Crystals of space group P321 compared by minimum direct gaps

The table below lists the minimum direct gaps of 7 crystals of space group P321, calculated with LAK in VASP. The structures used here come from an earlier relaxation with PBEsol. The mean atomic mass needs no calculation, since the formula alone fixes it.

```
crystal         minimum direct gap (eV)  mean atomic mass (u)
Cs3Sb2Cl9                          2.70                    69
CaH12Br2O6                         4.68                    15
Ba3TaGa3Si2O14                     4.85                    47
Ba3VGa3Si2O14                      2.47                    41
CaH12I2O6                          3.74                    19
InF3                               5.19                    43
Cs3Bi2Cl9                          3.72                    81
```

The mean atomic mass and the minimum direct gap vary largely independently of each other across the table. Of all the crystals listed, InF3 comes out with the largest minimum direct gap (5.19 eV), while Ba3VGa3Si2O14 has the smallest (2.47 eV).